Outward shift of the neighbours and maximum shift of a host atom of zinc vacancies from calculation

The table below collects the calculated outward shift of the neighbours and maximum shift of a host atom of 17 zinc vacancies, obtained with PET-OMat-S+D3(BJ) in UPET 0.3.1.

| crystal | crystal structure | defect | mean outward shift of neighbours (Å) | max. shift of a host atom (Å) |
|---|---|---|---|---|
| ZnSe | zinc blende | Zn vacancy, cell of 31 atoms | −0.2 | 0.180 |
| Mg3Zn3Se5O | R3 | Zn vacancy (site 1 of 3), cell of 23 atoms | −0.2 | 0.348 |
| HgZnTe2 | R3m | Zn vacancy, +2.4% biaxial strain in the (0001) plane, cell of 27 atoms | −0.1 | 0.416 |
| ZnS | P3m1 | Zn vacancy (site 8 of 8), cell of 47 atoms | −0.1 | 0.158 |
| Li4Zn4As3P | P-43m | Zn vacancy, cell of 23 atoms | 0.0 | 0.126 |
| BaZnAsF | P4/nmm | Zn vacancy, cell of 31 atoms | 0.0 | 0.137 |
| ZnSiCl6 | R-3 | Zn vacancy, cell of 31 atoms | 0.1 | 0.110 |
| ZnCdSnO4 | Pmma | Zn vacancy, cell of 27 atoms | 0.1 | 0.122 |
| Zn3SiGe2N6 | C2/m | Zn vacancy (site 1 of 2), cell of 35 atoms | 0.1 | 0.130 |
| Mg3ZnO4 | C2/m | Zn vacancy, cell of 31 atoms | 0.1 | 0.106 |
| ZnCO3 | R-3c | Zn vacancy, cell of 39 atoms | 0.1 | 0.185 |
| ZnO | rock salt | Zn vacancy, cell of 31 atoms | 0.1 | 0.139 |
| MgZnO2 | P3m1 | Zn vacancy (site 2 of 2), cell of 31 atoms | 0.2 | 0.219 |
| ZnSnN2 | R3m | Zn vacancy, cell of 27 atoms | 0.2 | 0.254 |
| MgZnCdO3 | P3m1 | Zn vacancy, cell of 23 atoms | 0.2 | 0.235 |
| MgZn2O3 | P6_3mc | Zn vacancy (site 1 of 2), cell of 35 atoms | 0.2 | 0.264 |
| Mg2ZnCdO4 | Cm | Zn vacancy, cell of 31 atoms | 0.2 | 0.410 |

At the top of the range in maximum shift of a host atom stands the Zn vacancy in HgZnTe2 with 0.416 Å, while the Zn vacancy in Mg3ZnO4, with 0.106 Å, sits at the bottom. Here the outward shift of the neighbours and the maximum shift of a host atom appear to vary independently of each other.